Below are 18 crystals that contain hafnium with their mean nearest-neighbour distance and density, as calculated in MACE with MACE-MPA-0. The mean atomic mass is not a calculated result. It follows directly from the formula.

| crystal | structure | mean nearest-neighbour distance (Å) | density (g/cm³) | mean atomic mass (u) |
|---|---|---|---|---|
| Hf3Si2Ge2SnO16 | Pmm2 | 1.8751 | 7.2 | 46 |
| HfSi2GeO8 | P3m1 | 1.6670 | 2.8 | 36 |
| HfTi2CrN4 | Pmmm | 2.0853 | 8.1 | 48 |
| YZr3HfAlN2 | P3m1 | 2.4797 | 6.9 | 75 |
| HfAu | CsCl type | 2.9485 | 15.8 | 188 |
| ZrHf4Pb5O15 | Cmm2 | 2.1506 | 9.4 | 83 |
| Hf2TiTaSi4 | Pmmm | 2.6262 | 8.8 | 87 |
| Hf3TiO8 | C222 | 2.0214 | 7.2 | 59 |
| Hf2TiC2N | I4mm | 2.2071 | 10.6 | 74 |
| SrCaHfTaO6 | I-4 | 2.1468 | 7.3 | 58 |
| ZrHfNbPb3O9 | P3m1 | 2.1075 | 8.4 | 75 |
| ZrHfGe2O8 | C222 | 1.9506 | 5.9 | 45 |
| HfSnS4 | Imma | 2.5701 | 4.9 | 71 |
| HfV2H4 | I4_1/a | 1.8356 | 8.2 | 41 |
| HfV3N4 | I4/mmm | 2.0856 | 8.4 | 48 |
| Hf6CoBi2 | P-62m | 2.8283 | 13.4 | 172 |
| Zr2HfTiSe8 | P-42m | 2.6009 | 6.1 | 87 |
| ZrHfAs4 | Pmn2_1 | 2.7274 | 8.3 | 95 |

On the whole, the mean atomic mass and the mean nearest-neighbour distance go up together: a higher mean atomic mass tends to come with a larger mean nearest-neighbour distance. ZrHf4Pb5O15 and HfSnS4 do not follow this. The mean atomic mass of ZrHf4Pb5O15 is higher (83 u versus 71 u), but its mean nearest-neighbour distance of 2.1506 Å is smaller than the 2.5701 Å of HfSnS4. The mean nearest-neighbour distance ranges from 1.6670 Å for HfSi2GeO8 up to 2.9485 Å for HfAu.